# Calculated values of net spin moments per atom for crystals of space group Amm2

We calculated the net spin moments per atom of 14 crystals of space group Amm2 with PBE as implemented in GPAW, and the values are collected in the table. Structural relaxation had been carried out beforehand with PBEsol, and those structures were used without change. The mean atomic mass was not calculated but followed directly from the formula of each crystal.

<table>
<tr><th>crystal</th><th>net moment per atom (μB)</th><th>mean atomic mass (u)</th></tr>
<tr><td>Co3Ir3W2</td><td>0.2</td><td>140</td></tr>
<tr><td>TaV2Mn3Sn2</td><td>0.6</td><td>86</td></tr>
<tr><td>In2Co3Ni</td><td>0.7</td><td>78</td></tr>
<tr><td>Co4NiPd3</td><td>1.1</td><td>77</td></tr>
<tr><td>Y2AlFe2Sb</td><td>0.4</td><td>73</td></tr>
<tr><td>Mn2Fe5Pt</td><td>1.9</td><td>73</td></tr>
<tr><td>Fe6CoPd</td><td>2.2</td><td>63</td></tr>
<tr><td>TiTaAl3Co</td><td>0.1</td><td>61</td></tr>
<tr><td>TiAlBi2O6</td><td>0.0</td><td>59</td></tr>
<tr><td>Fe3Co5</td><td>1.9</td><td>58</td></tr>
<tr><td>Fe3Ni5</td><td>1.3</td><td>58</td></tr>
<tr><td>Mn2Fe5Ni</td><td>1.6</td><td>56</td></tr>
<tr><td>KHf2FeO6</td><td>0.5</td><td>55</td></tr>
<tr><td>Al2Co3Ni</td><td>0.6</td><td>48</td></tr>
</table>

A comparison of the net spin moment per atom with the mean atomic mass revealed no systematic connection for these crystals. The net spin moment per atom ranged from 0.0 μB for TiAlBi2O6 to 2.2 μB for Fe6CoPd.